Let's start with the table. It has 13 gold-doped crystals, and the distance to the site's neighbours, change in volume per atom and density of states near the Fermi level for each come from calculations with PBEsol in Quantum ESPRESSO 7.5.

| crystal | crystal structure | defect | mean distance to neighbours (Å) | change in volume (%) | DOS within 0.4 eV of the Fermi level (states/eV per atom) |
|---|---|---|---|---|---|
| NbCo2 | cubic Laves | Au-doped, cell of 24 atoms | 2.47 | 2.83 | 1.5 |
| Ni | fcc | Au-doped, cell of 27 atoms | 2.52 | 2.51 | 1.5 |
| Cu2Sb | P4/nmm | Au-doped, cell of 24 atoms | 2.76 | 2.25 | 0.3 |
| Al4CuRh | I422 | Au-doped, cell of 24 atoms | 2.62 | 1.40 | 0.4 |
| PdAs2 | Pa-3 | Au-doped, cell of 24 atoms | 2.57 | 1.12 | 0.3 |
| Pt2Si | I4/mmm | Au-doped, cell of 24 atoms | 2.72 | 0.95 | 0.3 |
| SrPd2Ge2 | I4/mmm | Au-doped, cell of 25 atoms | 2.57 | 0.83 | 0.5 |
| TiOs | CsCl type | Au-doped, cell of 32 atoms | 2.70 | 0.82 | 0.3 |
| TaRuWMo | F-43m | Au-doped, cell of 32 atoms | 2.78 | 0.81 | 0.8 |
| Ta3Ru | P4/mmm | Au-doped, cell of 32 atoms | 2.79 | 0.79 | 0.6 |
| Ta | bcc | Au-doped, cell of 32 atoms | 2.86 | −0.26 | 1.1 |
| Cd | hcp | Au-doped, cell of 36 atoms | 3.04 | −1.10 | 0.3 |
| Na2HgSn | F-43m | Au-doped, cell of 32 atoms | 3.03 | −1.61 | 0.2 |

For distance to the site's neighbours, the two ends are Au-doped Cd at 3.04 Å and Au-doped NbCo2 at 2.47 Å. If you sort by change in volume per atom, the distance to the site's neighbours mostly goes down, so a larger change in volume per atom tends to come with a smaller distance to the site's neighbours. If you compare Au-doped Cu2Sb with Au-doped SrPd2Ge2, it goes against the trend. Au-doped Cu2Sb has the larger change in volume per atom (2.25 % against 0.83 %), and still its distance to the site's neighbours (2.76 Å) is larger than that of Au-doped SrPd2Ge2 (2.57 Å).